The lattice parameter a and elastic constant C13 of 12 crystals of space group P4mm that contain nitrogen follow. They were calculated with UPET, using PET-OMAD-S.

| crystal | a (Å) | C13 (GPa) |
|---|---|---|
| Nb2V2CN3 | 3.0149 | 168.8 |
| Ti2Nb2CN3 | 3.0625 | 126.0 |
| ScAl2InN4 | 3.0930 | 131.9 |
| Hf2Nb2CN3 | 3.1508 | 92.4 |
| Hf3TiCN3 | 3.1608 | 98.5 |
| Hf3WCN3 | 3.1688 | 112.2 |
| Zr2Nb2CN3 | 3.1702 | 90.8 |
| Hf3TiC2N2 | 3.1860 | 93.1 |
| Y2ScInN4 | 3.3546 | 109.2 |
| Ti2ZnN2 | 3.8695 | 51.4 |
| Ti2CdN2 | 3.8731 | 52.6 |
| Ba2ScVN4 | 3.9505 | 63.2 |

Nb2V2CN3 has the highest elastic constant C13 in the table, 168.8 GPa. Ti2ZnN2 has the lowest elastic constant C13, 51.4 GPa. As a rule, the lattice parameter a is smaller where the elastic constant C13 is higher. The rule is not strict.

Compare Y2ScInN4 and Hf2Nb2CN3. The elastic constant C13 of Y2ScInN4 is higher: 109.2 GPa against 92.4 GPa. But its lattice parameter a is larger: 3.3546 Å against 3.1508 Å. Likewise, the elastic constant C13 of Ba2ScVN4, 63.2 GPa, is higher than that of Ti2ZnN2, 51.4 GPa. The lattice parameter a of Ba2ScVN4 is larger, however: 3.9505 Å compared with 3.8695 Å. Of the crystals listed, 4 contain niobium. Mean elastic constant C13: 119.5 GPa. Mean for the remainder: 89.0 GPa. Some of these crystals exist only as calculations. Whether all of them can be made is not shown here.